For 14 films with (111) faces, the minimum direct gap, ionisation energy and electron affinity were calculated at the HSE06@PBE level using GPAW 26.7.0. The results are collected in the following table. All structures had been relaxed with PBEsol before these calculations were made.

| crystal | crystal structure | film | minimum direct gap (eV) | ionisation energy (eV) | electron affinity (eV) |
|---|---|---|---|---|---|
| Rb2Se(111) | antifluorite | 9.2 Å | 2.74 | 3.71 | 1.154 |
| Mg2Si(111) | antifluorite | 7.3 Å | 1.78 | 3.67 | 2.465 |
| Li2Te(111) | antifluorite | 7.4 Å | 3.80 | 5.07 | 1.337 |
| Si(111) | diamond | 9.4 Å, H-capped | 2.55 | 5.16 | 3.409 |
| Cs2SnBr6(111) | Fm-3m | 6.2 Å | 2.89 | 7.13 | 4.239 |
| Mg2OsH6(111) | Fm-3m | 7.6 Å | 4.45 | 5.94 | 1.484 |
| Cs2SnCl6(111) | Fm-3m | 6.0 Å | 4.35 | 7.86 | 3.517 |
| Si4Br(111) | – | 13 Å, H-capped, Br at the surface | 2.32 | 5.67 | 4.197 |
| Cs2HfCl6(111) | Fm-3m | 5.9 Å | 5.93 | 7.83 | 1.902 |
| Si4Cl(111) | – | 13 Å, H-capped, Cl at the surface | 2.33 | 6.04 | 4.547 |
| K2Na4S3(111) | – | 11 Å, K at the surface | 2.23 | 3.07 | 0.840 |
| C(111) | diamond | 12.3 Å, H-capped | 3.38 | 4.10 | 0.716 |
| SrF2(111) | fluorite | 13.3 Å | 8.53 | 9.53 | 1.040 |
| SrCl2(111) | fluorite | 16.0 Å | 6.92 | 8.22 | 1.608 |

A higher ionisation energy mostly goes with a larger minimum direct gap in this table. An exception: Si4Cl(111) has a higher ionisation energy than Li2Te(111) (6.04 eV and 5.07 eV), but the minimum direct gap of Si4Cl(111), 2.33 eV, is smaller than that of Li2Te(111), 3.80 eV. The mean minimum direct gap is 2.25 eV over the 4 crystals that contain silicon and 4.52 eV over the rest. At one end of the minimum direct gap range stands SrF2(111) with 8.53 eV. At the other end stands Mg2Si(111) with 1.78 eV.